The table below gives the defect formation energy and density of states near the Fermi level of 10 point defects in crystals that contain selenium, as calculated with rev-vdW-DF2 in Quantum ESPRESSO.

| crystal | crystal structure | defect | defect formation energy (eV) | DOS within 0.4 eV of the Fermi level (states/eV per atom) |
|---|---|---|---|---|
| TiMoSe2S2 | P3m1 | F interstitial, cell of 25 atoms | -2.4 | 0.227 |
| ZrWSeS3 | P3m1 | S-on-Se antisite, cell of 24 atoms | -0.7 | 0.199 |
| Pt3Se4S2 | C2/m | Pt-on-S antisite, cell of 27 atoms | 0.9 | 0.238 |
| TiWSe4 | P-6m2 | Se vacancy (next to 3 Ti), cell of 23 atoms | 1.5 | 0.296 |
| PtSnSe4 | P-3m1 | Se-on-Pt antisite, cell of 24 atoms | 1.6 | 0.252 |
| PtSeS | P3m1 | Se-on-Pt antisite (next to 6 S), cell of 36 atoms | 1.9 | 0.249 |
| TiMo3Se4S4 | Pmm2 | Mo-on-Se antisite (next to 2 Mo and 1 Ti), cell of 24 atoms | 3.1 | 0.310 |
| NbW3Se8 | Pmm2 | Se vacancy (site 1 of 4), cell of 23 atoms | 3.3 | 0.397 |
| NbMoSe2S2 | P-6m2 | Mo-on-Se antisite, cell of 24 atoms | 3.7 | 0.462 |
| HfPtSe4 | P-3m1 | Hf vacancy, cell of 23 atoms | 6.3 | 0.434 |

A tendency can be seen for the density of states near the Fermi level to be higher where the defect formation energy is higher. This does not hold for the Se-on-Pt antisite in PtSeS and the Se vacancy in TiWSe4. The defect formation energy of the Se-on-Pt antisite in PtSeS is higher (1.9 eV against 1.5 eV), but its density of states near the Fermi level is lower, at 0.249 states/eV per atom against 0.296 states/eV per atom. The density of states near the Fermi level is highest for the Mo-on-Se antisite in NbMoSe2S2 (0.462 states/eV per atom) and lowest for the S-on-Se antisite in ZrWSeS3 (0.199 states/eV per atom). All defects are neutral, and the energies given are for atoms exchanged with the pure elements.